# Table of formation energy, density of states near the Fermi level and density for crystals that contain aluminium

Here you find 10 crystals that contain aluminium. For each of them, the formation energy, density of states near the Fermi level and density were calculated with PBE+D3 in CP2K 2026.2, and the table shows the results.

```
crystal        structure  formation energy (eV/atom)  DOS within 0.2 eV of the Fermi level (states/eV per atom)  density (g/cm³)
AlAuCl4             R-3m                      −0.557                                                      1.095              4.6
GaAlSb2           P4/mmm                       0.032                                                      0.557              5.9
AlGaSbN             Pmm2                      −0.195                                                      0.307              5.2
Al2Au       antifluorite                      −0.454                                                      0.301              7.8
AlBSbP              Pmm2                       0.079                                                      0.276              4.2
AlInAsN             Pmm2                      −0.301                                                      0.271              5.2
SrAl2In2            Imm2                      −0.252                                                      0.263              4.8
AlAgTe2             Amm2                      −0.131                                                      0.241              6.0
Al3GaAs2N2           R3m                      −0.436                                                      0.161              4.2
AlInSbP             P3m1                      −0.160                                                      0.086              4.4
```

The formation energy ranges from −0.557 eV/atom for AlAuCl4 to 0.079 eV/atom for AlBSbP. No clear connection between the formation energy and the density of states near the Fermi level can be seen in this table. Among the crystals in the table, 4 contain antimony. Their mean formation energy is −0.061 eV/atom, compared with −0.355 eV/atom for all others.